Overview of the c-axis Drude plasma energy, mean nearest-neighbour distance and basal-plane product of resistivity and mean free path of crystals of three elements

For 9 crystals of three elements, I calculated the c-axis Drude plasma energy, mean nearest-neighbour distance and basal-plane product of resistivity and mean free path with rev-vdW-DF2 as implemented in VASP. The results are collected in the following table.

```json
[
  {"crystal": "TiMoSe4", "structure": "P-3m1", "c-axis Drude plasma energy (eV)": 0.39, "mean nearest-neighbour distance (Å)": 2.5524, "basal-plane product of resistivity and mean free path (×10⁻¹⁶ Ω m²)": 22.0},
  {"crystal": "NaMg2As2", "structure": "R-3m", "c-axis Drude plasma energy (eV)": 5.06, "mean nearest-neighbour distance (Å)": 2.7032, "basal-plane product of resistivity and mean free path (×10⁻¹⁶ Ω m²)": 67.9},
  {"crystal": "TiPdTe4", "structure": "P-3m1", "c-axis Drude plasma energy (eV)": 1.82, "mean nearest-neighbour distance (Å)": 2.7413, "basal-plane product of resistivity and mean free path (×10⁻¹⁶ Ω m²)": 25.1},
  {"crystal": "ZrPdTe4", "structure": "P-3m1", "c-axis Drude plasma energy (eV)": 2.10, "mean nearest-neighbour distance (Å)": 2.8046, "basal-plane product of resistivity and mean free path (×10⁻¹⁶ Ω m²)": 28.7},
  {"crystal": "ZrMoTe4", "structure": "P-6m2", "c-axis Drude plasma energy (eV)": 0.66, "mean nearest-neighbour distance (Å)": 2.8234, "basal-plane product of resistivity and mean free path (×10⁻¹⁶ Ω m²)": 31.4},
  {"crystal": "HfPdTe4", "structure": "P-3m1", "c-axis Drude plasma energy (eV)": 2.09, "mean nearest-neighbour distance (Å)": 2.7932, "basal-plane product of resistivity and mean free path (×10⁻¹⁶ Ω m²)": 32.3},
  {"crystal": "NaSn2As2", "structure": "R-3m", "c-axis Drude plasma energy (eV)": 2.09, "mean nearest-neighbour distance (Å)": 2.7876, "basal-plane product of resistivity and mean free path (×10⁻¹⁶ Ω m²)": 27.4},
  {"crystal": "NaAl2As2", "structure": "R-3m", "c-axis Drude plasma energy (eV)": 1.67, "mean nearest-neighbour distance (Å)": 2.5834, "basal-plane product of resistivity and mean free path (×10⁻¹⁶ Ω m²)": 26.1},
  {"crystal": "ZrTaC2", "structure": "P4/mmm", "c-axis Drude plasma energy (eV)": 6.52, "mean nearest-neighbour distance (Å)": 2.2762, "basal-plane product of resistivity and mean free path (×10⁻¹⁶ Ω m²)": 10.3}
]
```

Of the crystals in the table, NaMg2As2 has the largest basal-plane product of resistivity and mean free path (67.9 ×10⁻¹⁶ Ω m²) and ZrTaC2 the smallest (10.3 ×10⁻¹⁶ Ω m²). Looking at the basal-plane products of resistivity and mean free path and mean nearest-neighbour distances together, a larger basal-plane product of resistivity and mean free path is mostly accompanied by a larger mean nearest-neighbour distance. This does not hold for NaMg2As2 and ZrPdTe4. Although the basal-plane product of resistivity and mean free path of NaMg2As2 is larger (67.9 ×10⁻¹⁶ Ω m² compared with 28.7 ×10⁻¹⁶ Ω m²), its mean nearest-neighbour distance of 2.7032 Å is smaller than the 2.8046 Å of ZrPdTe4.